The 13 antimony-doped crystals that contain silicon below are listed with their distance to the site's neighbours, change in volume per atom and substitution energy, computed by r2SCAN+rVV10 in the unnamed plane-wave code.

```
crystal	crystal structure	defect	mean distance to neighbours (Å)	change in volume (%)	substitution energy (eV)
CoSi2	fluorite	Sb-doped, cell of 24 atoms	2.647	7.18	4.2
CoSi	P2_13	Sb-doped, cell of 32 atoms	2.651	4.98	6.9
NiSi2	fluorite	Sb-doped, cell of 24 atoms	2.455	4.42	2.0
ZrSiO4	I4_1/amd	Sb-doped, cell of 36 atoms	1.915	4.21	8.5
ZnSiN2	Pna2_1	Sb-doped, cell of 32 atoms	2.051	4.00	6.6
Mg2SiO4	spinel	Sb-doped, cell of 56 atoms	2.303	3.60	8.4
HfNi2Si2	I4/mmm	Sb-doped, cell of 25 atoms	2.446	3.32	2.0
MnCo2Si	Heusler	Sb-doped, cell of 32 atoms	2.507	2.74	1.7
SiGe7	Pmn2_1	Sb-doped, cell of 32 atoms	2.631	2.47	0.8
CdAg2SiS4	Pmn2_1	Sb-doped, cell of 32 atoms	2.487	2.45	2.7
Si2Ge3Sn	Cm	Sb-doped, cell of 36 atoms	2.608	1.23	0.9
SiBi4Te7	P-3m1	Sb-doped, cell of 48 atoms	3.130	-0.16	0.3
Si9Sn	R3m	Sb-doped, cell of 40 atoms	2.555	-0.35	0.4
```

A larger change in volume per atom mostly goes with a higher substitution energy in these crystals. An exception is Sb-doped CoSi2: its change in volume per atom is larger than that of Sb-doped ZrSiO4 (7.18 % against 4.21 %), yet its substitution energy is lower (4.2 eV against 8.5 eV). Sb-doped NiSi2 and Sb-doped Mg2SiO4 also depart from the tendency. Sb-doped NiSi2 has the larger change in volume per atom (4.42 % against 3.60 %), but its substitution energy, 2.0 eV, is lower than that of Sb-doped Mg2SiO4, 8.4 eV. No crystal in the table exceeds Sb-doped ZrSiO4 in substitution energy (8.5 eV), and none falls below Sb-doped SiBi4Te7 (0.3 eV). The defect energies given are for neutral defects, with atoms exchanged with the pure elements.